This table gives calculated values, not measured ones: the density of states near the Fermi level and mean nearest-neighbour distance of 20 crystals that contain silicon, obtained with PBEsol in Quantum ESPRESSO.

| crystal | DOS within 0.2 eV of the Fermi level (states/eV per atom) | mean nearest-neighbour distance (Å) |
|---|---|---|
| CoNiPt2Si4 (Pm) | 0.252 | 2.304 |
| CaNi2Si (P6_3/mmc) | 0.557 | 2.441 |
| Ni3WSi3Ge (Pm) | 0.409 | 2.346 |
| SrSi (Pnma) | 0.316 | 2.842 |
| LaSi (Pnma) | 0.869 | 2.801 |
| NbSi2 (I4/mmm) | 0.315 | 2.669 |
| ZrHfCo4Si4 (C2/m) | 0.508 | 2.341 |
| PtSiC (half-Heusler) | 0.436 | 2.347 |
| Si2Ge3Sn3 (P3m1) | 0.078 | 2.528 |
| W2SiC (R-3m) | 0.617 | 2.261 |
| Nb3Si (Cu3Au type) | 1.022 | 2.846 |
| Mo2SiC (Pmn2_1) | 0.586 | 2.174 |
| ZrNbSi2 (Pmc2_1) | 0.462 | 2.535 |
| ZrNiSi2 (P4/mmm) | 0.468 | 2.692 |
| HfCoNiSi2 (I-4m2) | 0.740 | 2.356 |
| Ru5Si4Ge (R-3m) | 0.145 | 2.504 |
| LaRu3SiSb (P-6m2) | 0.827 | 2.621 |
| Co3NiSiPb (P3m1) | 1.172 | 2.340 |
| Ni6SiGe2 (P-6) | 0.417 | 2.342 |
| Si5C (I-4m2) | 0.064 | 2.159 |

Nb3Si has the largest mean nearest-neighbour distance in the table, at 2.846 Å, and Si5C the smallest, at 2.159 Å. In this table, the mean nearest-neighbour distance and the density of states near the Fermi level show no clear relation. For Co3NiSiPb and Ni6SiGe2, the density of states near the Fermi level differs clearly (1.172 states/eV per atom and 0.417 states/eV per atom), although the mean nearest-neighbour distance is nearly the same (2.340 Å and 2.342 Å).